**Maximum zone-centre phonon frequency without LO shift, band gap, bulk modulus and minimum optical phonon frequency across a set of crystals of space group P-4m2**

The table lists maximum zone-centre phonon frequency without LO shift, band gap, bulk modulus and minimum optical phonon frequency for 6 crystals of space group P-4m2. All values were calculated with WC in SIESTA 5.4.2.

| crystal | max. phonon at Γ, no LO shift (cm⁻¹) | band gap (eV) | bulk modulus (GPa) | min. optical phonon at Γ (cm⁻¹) |
|---|---|---|---|---|
| LiAgSnSb2 | 276.5 | 0.00 | 47.8 | 29.7 |
| In2SbP | 279.2 | 0.00 | 52.0 | 45.7 |
| HgCdSe2 | 188.3 | 0.00 | 53.9 | 25.7 |
| AlInSbP | 375.8 | 0.17 | 59.6 | 44.5 |
| Ga3CuP2Te2 | 343.3 | 0.26 | 67.4 | 33.3 |
| Ga3CuP2Se2 | 363.5 | 0.42 | 75.8 | 53.0 |

As a rule, the band gap is larger in crystals whose bulk modulus is higher. The mean band gap is 0.06 eV for the 3 crystals that contain antimony and 0.23 eV for all others.

With WC, calculated band gaps usually come out smaller than measured values.